**Calculated defect formation energy and maximum shift of a host atom of zinc vacancies**

The table lists the defect formation energy and maximum shift of a host atom of 16 zinc vacancies. All values were calculated with PBEsol in VASP 6.6.1.

```
crystal	crystal structure	defect	defect formation energy (eV)	max. shift of a host atom (Å)
MgZnO2	Cm	Zn vacancy, +3% biaxial strain in the (11-20) plane, cell of 31 atoms	5.69	0.79
MgZnSeS	P3m1	Zn vacancy, cell of 35 atoms	3.98	0.36
MgZnSe2	P3m1	Zn vacancy, −0.8% biaxial strain in the (0001) plane, cell of 35 atoms	3.62	0.31
Mg2Zn3CdSe6	P3m1	Zn vacancy (site 1 of 3), cell of 35 atoms	3.51	0.28
MgZn	P6_3/mmc	Zn vacancy, cell of 35 atoms	0.44	0.26
Zn3Cd3SeS5	P3m1	Zn vacancy (site 3 of 3), cell of 35 atoms	4.00	0.25
ZnBeSe2	R3m	Zn vacancy, cell of 27 atoms	2.91	0.25
MgZn4O5	Imm2	Zn vacancy (site 1 of 2), cell of 29 atoms	5.74	0.25
Zn4Te3S	P-43m	Zn vacancy, cell of 31 atoms	2.21	0.22
Zn3Cd2Se2S3	R3m	Zn vacancy (site 3 of 3), cell of 29 atoms	3.48	0.22
ZnO	zinc blende	Zn vacancy, cell of 31 atoms	2.47	0.18
Zn6Se5S	Cm	Zn vacancy (site 4 of 6), cell of 23 atoms	3.19	0.14
MgZn2S3	P3m1	Zn vacancy (site 2 of 2), cell of 23 atoms	4.32	0.13
ZnS	P6_3mc	Zn vacancy (site 2 of 2), +1.6% biaxial strain in the (0001) plane, cell of 31 atoms	4.11	0.10
MgZn3S4	P3m1	Zn vacancy (site 1 of 3), cell of 31 atoms	4.25	0.05
ZnAg3	Cu3Au type	Zn vacancy, cell of 31 atoms	0.85	0.02
```

In this table, the maximum shift of a host atom and the defect formation energy show no clear relation. The mean maximum shift of a host atom is 0.41 Å for the 3 crystals that contain oxygen. It is 0.20 Å for the remaining crystals. The maximum shift of a host atom of the Zn vacancy in MgZnO2 is 0.79 Å, the largest in the table. The maximum shift of a host atom of the Zn vacancy in ZnAg3 is 0.02 Å, the smallest. Each defect is neutral. Its energy is given for atoms exchanged with the pure elements.